Collected here are the mean nearest-neighbour distance and density of 13 crystals that contain oxygen, as obtained from SevenNet-0 calculations in SevenNet. The mean atomic mass in the table is not a result of the calculations but follows from the formula.

```
crystal     structure  mean nearest-neighbour distance (Å)  mean atomic mass (u)  density (g/cm³)
TiSiO4            R3m                               1.6803                 23.32            1.877
TiCu2SnO6          R3                               1.9385                 38.97            5.718
LiAgO          I4/mmm                               2.0195                 43.60            5.207
NaLaTi2O6        Amm2                               2.0516                 35.36            4.886
MgCd2O3          Imm2                               2.0775                 49.52            5.358
CaMgRh4O8       F-43m                               2.0877                 43.14            5.815
BaSrRu2O6        Imm2                               2.1367                 52.31            6.657
BaCaMgTeO6      F-43m                               2.1420                 42.53            5.365
LaYSc2O6       P4/mmm                               2.1923                 41.37            5.167
NaLuO2       I4_1/amd                               2.2404                 57.49            7.365
CaCdO2         P4/nmm                               2.3707                 46.12            5.504
Ca8BiSb3O2       Amm2                               2.7044                 66.21            4.183
Ba2SO          P4/mmm                               3.0344                 80.68            4.752
```

A tendency can be seen for the mean nearest-neighbour distance to be larger in crystals whose mean atomic mass is higher. An exception to the tendency is found in MgCd2O3 and LaYSc2O6, where the mean atomic mass is higher for MgCd2O3 (49.52 u versus 41.37 u) while the mean nearest-neighbour distance of MgCd2O3 is smaller (2.0775 Å versus 2.1923 Å). Ba2SO has the largest mean nearest-neighbour distance in the table, 3.0344 Å, and TiSiO4 the smallest mean nearest-neighbour distance, 1.6803 Å.